### Minimum direct gaps of crystals that contain germanium

The table lists the minimum direct gaps of 13 crystals that contain germanium, as calculated with LDA in GPAW 26.7.0. Prior to these calculations, the structures had been relaxed with PBE. The mean atomic mass is not a calculated result but follows from the formula.

```
crystal     structure  minimum direct gap (eV)  mean atomic mass (u)
YGeSbS4         I-4m2                     0.31                 58.79
ZnGeP2          I-42d                     1.03                 49.99
ZnIn2GeO6         R-3                     1.08                 46.36
GeSnO4         I4_1md                     0.63                 42.56
GeSnO4         P2_1/c                     0.61                 42.56
ZnGeO2         Cmc2_1                     1.96                 42.50
ZnGeN2         Pna2_1                     1.72                 41.51
ZnGeN2         P2_1/c                     1.51                 41.51
MgGeP2          I-42d                     1.40                 39.72
ZrGe3O8          C222                     2.19                 36.43
Si2Ge3SnN8         Pm                     1.94                 36.06
SiGe2SnO8          P3                     2.89                 35.00
Zr2SiGeO8         R3m                     4.50                 34.26
```

The minimum direct gap mostly decreases as the mean atomic mass increases. This does not hold for ZnGeO2 and MgGeP2. The mean atomic mass of ZnGeO2 is higher, 42.50 u against 39.72 u, while its minimum direct gap is larger, 1.96 eV against 1.40 eV. ZnGeP2 is also an exception. Although a higher mean atomic mass is recorded for ZnGeP2 than for GeSnO4 (P2_1/c) (49.99 u vs. 42.56 u), a larger minimum direct gap is obtained for it (1.03 eV vs. 0.61 eV). A mean minimum direct gap of 3.11 eV is found for the 3 crystals that contain silicon, compared with 1.24 eV for the rest. Zr2SiGeO8 has the largest minimum direct gap of the table, 4.50 eV, and YGeSbS4 the smallest, 0.31 eV.